**Calculated volume per atom, formation energy and net spin moment per atom outside the frozen 4f shells of crystals that contain erbium**

The volume per atom, formation energy and net spin moment per atom outside the frozen 4f shells of 7 crystals that contain erbium were computed at the PBE+U level with VASP. The table below gives the results.

```
crystal     structure  volume per atom (Å³)  formation energy (eV/atom)  net moment per atom, without frozen 4f (μB)
ErFeO3           Pnma                 11.35                      -2.908                                        0.000
ErTaCrO6           C2                 12.37                      -3.129                                        0.222
ErVO4        I4_1/amd                 13.46                      -3.217                                        0.000
EuEr4Fe2B7       Cmmm                 15.46                      -0.011                                        0.494
Gd2Er3Si3C   P6_3/mcm                 22.08                      -0.590                                        1.669
GdErSe3          Pnma                 25.00                      -2.116                                        0.000
LiEuErSe3        C2/m                 25.24                      -2.033                                        1.167
```

The net spin moment per atom outside the frozen 4f shells mostly rose with the formation energy across the table. GdErSe3 and ErTaCrO6 went against this tendency. GdErSe3 had the higher formation energy (-2.116 eV/atom against -3.129 eV/atom), yet its net spin moment per atom outside the frozen 4f shells (0.000 μB) was smaller than that of ErTaCrO6 (0.222 μB). The mean net spin moment per atom outside the frozen 4f shells was 0.074 μB for the 3 crystals that contain oxygen and 0.833 μB for all other entries.